**A table of maximum gap near the Fermi level, distance to the site's neighbours and maximum atomic spin moment for point defects in crystals that contain molybdenum**

Here we collect the maximum gap near the Fermi level, distance to the site's neighbours and maximum atomic spin moment of 8 point defects in crystals that contain molybdenum. Every value was calculated with r2SCAN+rVV10, using the unnamed code.

| crystal | crystal structure | defect | max. gap near the Fermi level (eV) | mean distance to neighbours (Å) | max. spin moment of an atom (μB) |
|---|---|---|---|---|---|
| CsLiMoO4 | F-43m | Mg-doped, cell of 28 atoms | 4.654 | 1.8991 | 0.11 |
| WMo2Te4Se2 | P-6m2 | As-doped, cell of 36 atoms | 0.373 | 2.5362 | 0.17 |
| MoS2 | P6_3/mmc | Zn-doped, cell of 54 atoms | 0.261 | 2.4912 | 0.22 |
| WMo3Te7S | Cm | Bi-doped, cell of 48 atoms | 0.567 | 2.8624 | 0.39 |
| MoO3 | Pnma | 12.5% Li | 1.274 | 2.0267 | 0.66 |
| ZnMoO4 | P2/c | Cu-doped, cell of 24 atoms | 0.699 | 2.0666 | 0.70 |
| WMoTe4 | Cm | Cr-doped, cell of 36 atoms | 0.431 | 2.6802 | 2.41 |
| NiMoO4 | P2/c | Fe-doped, cell of 24 atoms | 1.018 | 2.0338 | 3.72 |

The maximum gap near the Fermi level and the distance to the site's neighbours mostly pull in opposite directions here: a larger maximum gap near the Fermi level usually comes with a smaller distance to the site's neighbours. Not all crystals follow this pattern. The maximum gap near the Fermi level is larger for Bi-doped WMo3Te7S (0.567 eV) than for Zn-doped MoS2 (0.261 eV), whereas the distance to the site's neighbours of Bi-doped WMo3Te7S (2.8624 Å) is larger than that of Zn-doped MoS2 (2.4912 Å). Taking the 4 crystals that contain oxygen on their own, their maximum gap near the Fermi level averages 1.911 eV. For the remaining crystals the mean is 0.408 eV.